For 11 crystals that contain rhenium, the density of states near the Fermi level and Fermi velocity were calculated with PBE. The calculations were done in Quantum ESPRESSO 7.5. The table shows the results. These calculations start from structures that had already been relaxed with PBEsol. The mean atomic mass depends only on the chemical formula. It is therefore not a calculated property. We should keep one limit in mind. These calculations cannot tell whether each crystal can actually be made. Some are only known on paper.

```
crystal      structure  DOS within 0.2 eV of the Fermi level (states/eV per atom)  mean Fermi velocity (×10⁵ m/s)  mean atomic mass (u)
NiReGe    half-Heusler                                                        1.5                           1.618                105.84
NiReAs    half-Heusler                                                        1.3                           1.873                106.61
NiReP     half-Heusler                                                        1.0                           2.146                 91.96
NiReBi    half-Heusler                                                        1.2                           2.616                151.29
Fe2ReSi        Heusler                                                        0.7                           3.008                 81.50
YTaZnRe          F-43m                                                        0.7                           3.308                130.36
ScTaZnRe         F-43m                                                        0.6                           3.350                119.37
AlRe2           I4/mmm                                                        0.5                           4.867                133.13
MgTaZnRe         F-43m                                                        0.5                           5.612                114.21
Re2Si           I4/mmm                                                        0.4                           6.489                133.50
ReW2              Fmmm                                                        0.8                           6.771                184.63
```

The Fermi velocity and the density of states near the Fermi level seem to move in opposite directions. There may be exceptions to this. Comparing ReW2 and ScTaZnRe shows an exception. The Fermi velocity is higher for ReW2 (6.771 ×10⁵ m/s) than for ScTaZnRe (3.350 ×10⁵ m/s). The density of states near the Fermi level, however, is higher for ReW2 (0.8 states/eV per atom) than for ScTaZnRe (0.6 states/eV per atom). Of the crystals in the table, 4 contain nickel. Their mean Fermi velocity is 2.063 ×10⁵ m/s. The mean Fermi velocity of all others is 4.772 ×10⁵ m/s. The table spans values of the Fermi velocity from 1.618 ×10⁵ m/s to 6.771 ×10⁵ m/s. The top value is found for ReW2. The bottom value is found for NiReGe.